This table gathers 10 crystals that contain cobalt and gives the mean nearest-neighbour distance, Poisson's ratio and Young's modulus of each, as PET-OMat-S predicts them in UPET 0.3.1.

```
crystal              mean nearest-neighbour distance (Å)  Poisson's ratio  Young's modulus (GPa)
Co2NiAg (Pmm2)                                      2.50            0.355                 130.40
CoNi2Pt (R-3m)                                      2.50            0.300                 253.95
TiAl3CoNiRh2 (Amm2)                                 2.56            0.371                 132.08
TiTaNbCo9 (P4mm)                                    2.54            0.280                 275.45
Al5CoNi (R3m)                                       2.56            0.357                  91.83
Ti2NbCo4Ag (P2/m)                                   2.49            0.364                 135.92
CoPtSi2 (Pmc2_1)                                    2.32            0.303                 215.61
MnAlCo2 (P4/mmm)                                    2.45            0.276                 247.73
HfCoO3 (R-3)                                        2.05            0.327                 157.13
CoCu3 (C2/m)                                        2.50            0.328                 160.10
```

The table shows an opposing tendency: a higher Poisson's ratio usually goes with a lower Young's modulus. With a Poisson's ratio of 0.371, TiAl3CoNiRh2 outranks Al5CoNi at 0.357. Its Young's modulus, however, comes out higher: 132.08 GPa for TiAl3CoNiRh2 against 91.83 GPa for Al5CoNi. Between Al5CoNi, at 91.83 GPa, and TiTaNbCo9, at 275.45 GPa, lie the Young's moduli of all the other crystals.